**Crystals of space group I-42d: effective electron mass, density, effective hole mass and lattice parameter c**

The table lists the effective electron mass, density, effective hole mass and lattice parameter c of 14 crystals of space group I-42d, calculated with LDA in SIESTA 5.4.2.

| crystal | electron mass (mₑ) | density (g/cm³) | hole mass (mₑ) | c (Å) |
|---|---|---|---|---|
| NaAlTe2 | 0.19 | 4.02 | 0.43 | 9.8952 |
| NaAlS2 | 0.28 | 2.22 | 0.69 | 8.5930 |
| CdSiAs2 | 0.05 | 5.15 | 0.11 | 10.9495 |
| MgSiAs2 | 0.34 | 3.65 | 0.22 | 10.5684 |
| ScCuSe2 | 0.95 | 4.77 | 1.29 | 11.8001 |
| RbInS2 | 0.29 | 3.91 | 0.66 | 8.2945 |
| Al2CO | 0.37 | 3.09 | 1.29 | 9.1579 |
| MgSiN2 | 0.42 | 3.20 | 1.38 | 7.8382 |
| AlAuS2 | 0.16 | 5.92 | 0.50 | 10.5837 |
| AgGaS2 | 0.14 | 4.86 | 0.36 | 10.4466 |
| MgZnO2 | 0.27 | 4.37 | 0.87 | 9.1646 |
| AlAuTe2 | 0.05 | 6.85 | 0.11 | 12.1700 |
| LiAlS2 | 0.41 | 2.13 | 0.67 | 10.1092 |
| NaAlSe2 | 0.20 | 3.49 | 0.52 | 9.0502 |

A larger effective hole mass tends to accompany a larger effective electron mass, though not in every case. Although NaAlSe2 has a larger effective hole mass than MgSiAs2 (0.52 mₑ and 0.22 mₑ), its effective electron mass of 0.20 mₑ is smaller than the 0.34 mₑ of MgSiAs2. In the series NaAlS2 0.69 mₑ, NaAlSe2 0.52 mₑ, NaAlTe2 0.43 mₑ, in which one element is replaced by the next member of its group, the effective hole mass falls at each step. As a rule, LDA slightly underestimates volumes and therefore slightly overestimates densities.